# Density of states near the Fermi level and net spin moment per atom of films that contain iron

Listed here are 8 films that contain iron and their density of states near the Fermi level and net spin moment per atom, each value calculated by GPAW with LDA. Before these runs, each structure was relaxed with PBEsol.

| crystal | crystal structure | film | DOS within 0.2 eV of the Fermi level (states/eV per atom) | net moment per atom (μB) |
|---|---|---|---|---|
| FePt(110) | P4/mmm | 3.8 Å | 1.0 | 1.75 |
| FeCo2(11-20) | P-6m2 | 4.9 Å | 1.2 | 2.04 |
| Fe3Co(010) | Cmmm | 5.9 Å | 1.0 | 2.35 |
| AlFe2B2(100) | Cmmm | 5.8 Å | 0.9 | 0.31 |
| FeSn2(101) | I4/mcm | 6.1 Å | 0.9 | 0.60 |
| CaFe2As2(100) | I4/mmm | 5.9 Å | 1.0 | 0.61 |
| Fe2As(001) | P4/nmm | 11.5 Å | 0.8 | 1.05 |
| FeCoMoB4(001) | – | 12 Å, Fe at the surface | 0.4 | 0.16 |

- Crystals with a larger net spin moment per atom mostly have a higher density of states near the Fermi level, with some exceptions.
- One exception: the net spin moment per atom of Fe2As(001) is larger than that of AlFe2B2(100), 1.05 μB against 0.31 μB, yet its density of states near the Fermi level, 0.8 states/eV per atom, is lower than 0.9 states/eV per atom.
- Net spin moment per atom is largest for Fe3Co(010) (2.35 μB) and smallest for FeCoMoB4(001) (0.16 μB).